Table of shear modulus, elastic constant C13 and density for crystals of space group P4/mmm that contain nickel

For 20 crystals of space group P4/mmm that contain nickel, the shear modulus, elastic constant C13 and density were calculated in LAMMPS 22 Jul 2025 with MEAM, and the table collects the results.

| crystal | shear modulus (GPa) | C13 (GPa) | density (g/cm³) |
|---|---|---|---|
| MnFe2Ni2 | 59.7 | 125.7 | 8.086 |
| Fe7Co4Ni3 | 61.5 | 186.2 | 8.223 |
| Fe3Co2Ni | 65.8 | 189.7 | 8.203 |
| Fe3CoNi2 | 66.0 | 150.0 | 8.297 |
| NiPd | 66.1 | 155.9 | 10.447 |
| Fe9Co5Ni2 | 67.0 | 191.0 | 8.185 |
| MnFe2Ni3 | 68.0 | 114.8 | 8.202 |
| Fe4Co3Ni | 69.9 | 191.2 | 8.191 |
| MnFeCoNi5 | 75.4 | 143.6 | 8.518 |
| Fe8Co7Ni | 76.4 | 193.4 | 8.175 |
| Mn2FeNi9 | 77.8 | 142.8 | 8.519 |
| Al5CoNi4 | 78.3 | 149.8 | 5.981 |
| MnCoNi6 | 81.9 | 151.2 | 8.686 |
| CrFe2CoNi8 | 84.3 | 149.9 | 8.555 |
| MnFe2Ni9 | 85.9 | 139.7 | 8.546 |
| MnFe2CoNi8 | 86.7 | 140.3 | 8.557 |
| MnFe3Ni12 | 88.1 | 138.1 | 8.555 |
| FeCo2Ni | 89.6 | 187.1 | 8.598 |
| FeCoNi6 | 91.5 | 147.3 | 8.721 |
| CoNi | 96.8 | 168.2 | 8.867 |

No clear relation between elastic constant C13 and shear modulus showed up in this table.